Take 6 crystals of two elements. Their band gap, Debye temperature and volume per atom were worked out with N12 in VASP, and that is what the table shows.

```
crystal	band gap (eV)	elastic Debye temperature (K)	volume per atom (Å³)
CaS2 (Immm)	0.31	296.39	22.6
SrO (P6_3/mmc)	2.75	313.16	19.9
PbO (rock salt)	0.00	244.24	17.5
BaO (rock salt)	2.15	297.29	20.8
SrO (rock salt)	3.37	438.56	16.8
SrO (zinc blende)	2.62	242.76	21.3
```

Looking across the table, a higher Debye temperature tends to come with a larger band gap. An exception is CaS2: its Debye temperature is higher than that of SrO (zinc blende) (296.39 K against 242.76 K), yet its band gap is smaller (0.31 eV against 2.62 eV).